Maximum shift of a host atom, outward shift of the neighbours and defect formation energy of point defects in crystals that contain silicon

The table below gives the maximum shift of a host atom, outward shift of the neighbours and defect formation energy of 13 point defects in crystals that contain silicon, calculated with MACE-MPA-0 in MACE 0.3.16.

| crystal | crystal structure | defect | max. shift of a host atom (Å) | mean outward shift of neighbours (Å) | defect formation energy (eV) |
|---|---|---|---|---|---|
| ThTc2Si2 | I4/mmm | Si-on-Tc antisite, +1.6% biaxial strain in the (001) plane, cell of 25 atoms | 0.1 | 0.133 | 0.65 |
| SiGeO4 | P-42_1m | O vacancy (next to 1 Ge and 2 Si), cell of 23 atoms | 0.4 | 0.042 | 5.26 |
| SnSiO4 | Cmmm | O vacancy (next to 1 Si and 2 Sn), +1% biaxial strain in the (001) plane, cell of 23 atoms | 0.2 | -0.089 | 4.38 |
| Mn2RuSi | F-43m | Si vacancy, cell of 31 atoms | 0.1 | -0.044 | 3.15 |
| Ni3W2Si | P6_3/mmc | Si-on-Ni antisite, cell of 36 atoms | 0.1 | -0.003 | -0.66 |
| TiSiC2 | P3m1 | Si vacancy (site 3 of 4), cell of 47 atoms | 0.5 | -0.067 | 5.19 |
| SiGe | Amm2 | Ge vacancy (next to 2 Ge and 2 Si), −1.2% biaxial strain in the (100) plane, cell of 31 atoms | 0.4 | -0.296 | 2.29 |
| Ti3V2Si3 | P6_3/mcm | Ti-on-V antisite, cell of 32 atoms | 0.0 | 0.031 | -0.11 |
| ZrSi3O8 | P3 | O vacancy (site 4 of 4), cell of 35 atoms | 0.3 | -0.176 | 5.77 |
| SiGe3 | P3m1 | Ge-on-Si antisite (site 2 of 2), cell of 32 atoms | 0.1 | 0.046 | -0.11 |
| ThCu2Si2 | I4/mmm | Cu-on-Si antisite, cell of 25 atoms | 0.1 | 0.036 | 0.92 |
| Si2Sn | P3m1 | Sn vacancy (site 2 of 2), cell of 23 atoms | 0.4 | -0.397 | 2.66 |
| Ti2NiPtSi2 | Pmc2_1 | Ti-on-Pt antisite, cell of 24 atoms | 0.1 | -0.001 | 1.46 |

In terms of defect formation energy, the O vacancy in ZrSi3O8 (5.77 eV) and the Si-on-Ni antisite in Ni3W2Si (-0.66 eV) mark the two ends of the range. Crystals with a higher defect formation energy tend, on the whole, to have a larger maximum shift of a host atom as well.

One departure from the trend involves the O vacancy in SnSiO4 and the Ge vacancy in SiGe. The defect formation energy is 4.38 eV for the O vacancy in SnSiO4 and 2.29 eV for the Ge vacancy in SiGe, whereas the maximum shift of a host atom is 0.2 Å and 0.4 Å respectively, so the maximum shift of a host atom of the O vacancy in SnSiO4 is smaller despite its higher defect formation energy. Among the crystals that contain oxygen, 3 in all, the mean defect formation energy comes to 5.14 eV, whereas the other entries give a mean of 1.54 eV.

All defects are taken as neutral, with energies referred to exchange of atoms with the pure elements.